Computed density of states near the Fermi level, mean nearest-neighbour distance and work function of selected films that contain nickel

For 10 films that contain nickel, the density of states near the Fermi level, mean nearest-neighbour distance and work function were calculated with the unnamed plane-wave code at the r2SCAN level. The results are given in the table.

```
crystal	crystal structure	film	DOS within 0.2 eV of the Fermi level (states/eV per atom)	mean nearest-neighbour distance (Å)	work function (eV)
FeNiB2(010)	–	9 Å, Fe at the surface	0.4	1.917	5.260
AlNi4Ge3(001)	–	12 Å, Al at the surface	0.3	2.320	3.938
CoNiSi3Ge(11-20)	–	8 Å, Co at the surface	0.4	2.321	5.021
LaNi2P2(100)	I4/mmm	4.0 Å	0.5	2.323	3.409
NiRhAs(100)	P4/nmm	12.4 Å	0.4	2.350	4.878
Ni2SbAs(11-20)	P-6m2	7.5 Å	0.6	2.394	4.873
LaNi2Ge2(100)	I4/mmm	8.3 Å	0.6	2.449	3.960
Y2Ni2Ge(100)	Immm	4.1 Å	0.7	2.481	3.242
La2Ni2Sn(100)	P4/mbm	3.7 Å	0.9	2.510	2.318
CaNiGe(100)	P4/nmm	6.2 Å	0.6	2.523	3.146
```

The extremes of the density of states near the Fermi level are given by La2Ni2Sn(100) with 0.9 states/eV per atom at the upper end and by AlNi4Ge3(001) with 0.3 states/eV per atom at the lower end. A tendency is observed for the mean nearest-neighbour distance to be larger where the density of states near the Fermi level is higher. Y2Ni2Ge(100) goes against this: its density of states near the Fermi level is higher than that of CaNiGe(100) (0.7 states/eV per atom against 0.6 states/eV per atom), yet its mean nearest-neighbour distance is smaller (2.481 Å against 2.523 Å). The mean density of states near the Fermi level is 0.7 states/eV per atom for the 3 crystals that contain lanthanum and 0.5 states/eV per atom for those that do not.